Here we have calculated the volume per atom and density for 7 crystals that contain magnesium, using MACE-MPA-0 as the method and MACE as the program, and collected the results in a table.

```
crystal            volume per atom (Å³)  density (g/cm³)
KMgSb (P4/nmm)                     32.6              3.1
Mg2SnP2 (P-4m2)                    21.3              3.6
KLaMg2O4 (P4/mmm)                  15.4              3.9
MgSc2O4 (I4/mmm)                   11.1              3.8
Mg2ZnO3 (I4/mmm)                    9.8              4.6
Mg3ZnO4 (C2/c)                      9.8              4.3
Mg2BeB2O6 (Pnn2)                    8.7              3.0
```

Of all the crystals listed, Mg2ZnO3 has the highest density (4.6 g/cm³) and Mg2BeB2O6 the lowest (3.0 g/cm³). Knowing the density of a crystal in this table does not tell us much about its volume per atom, since the two show no clear relation here. The link between these quantities is simple. Density is the mean atomic mass divided by the volume per atom, and if we work in u and Å³, multiplying by 1.6605 gives the value in g/cm³.